### Computed density of states near the Fermi level, distance to the site's neighbours and change in volume per atom for point defects in crystals that contain nitrogen

I ran PBEsol calculations in SIESTA 5.4.2 for 9 point defects in crystals that contain nitrogen, and the table below gives the density of states near the Fermi level, distance to the site's neighbours and change in volume per atom that came out of them.

```
crystal     crystal structure                                           defect  DOS within 0.4 eV of the Fermi level (states/eV per atom)  mean distance to neighbours (Å)  change in volume (%)
Zr4TiN5                  R-3m                                            20% S                                                       0.41                            2.634                   9.1
NbN                 NiAs type                                            25% F                                                       0.54                            2.533                   8.4
ZrNbCN                    R3m                                            25% S                                                       0.24                            2.485                   6.3
LuSc2N3                 P-3m1                                          16.7% C                                                       0.18                            2.328                   1.8
YIn3N4                  Pm-3m                                          12.5% C                                                       0.36                            2.375                   1.2
WN                    WC type                                          12.5% B                                                       0.44                            2.198                   0.9
Ga2PN                    P3m1  25% S, −4.5% biaxial strain in the (0001) plane                                                       0.15                            2.348                   0.8
TaWN2                    P3m1                                           25% Mo                                                       0.56                            2.072                   0.4
ZrTa2Nb3N6               Amm2                                          8.33% O                                                       0.25                            2.256                   0.3
```

No crystal in the table has a change in volume per atom above that of Zr4TiN5 with 20% S, which is 9.1 %, or below that of ZrTa2Nb3N6 with 8.33% O, which is 0.3 %. The distance to the site's neighbours and the change in volume per atom broadly go together here, so that a larger distance to the site's neighbours usually comes with a larger change in volume per atom. An example that does not follow the pattern is YIn3N4 with 12.5% C, whose distance to the site's neighbours of 2.375 Å exceeds the 2.328 Å of LuSc2N3 with 16.7% C, while the change in volume per atom of YIn3N4 with 12.5% C (1.2 %) is smaller than that of LuSc2N3 with 16.7% C (1.8 %).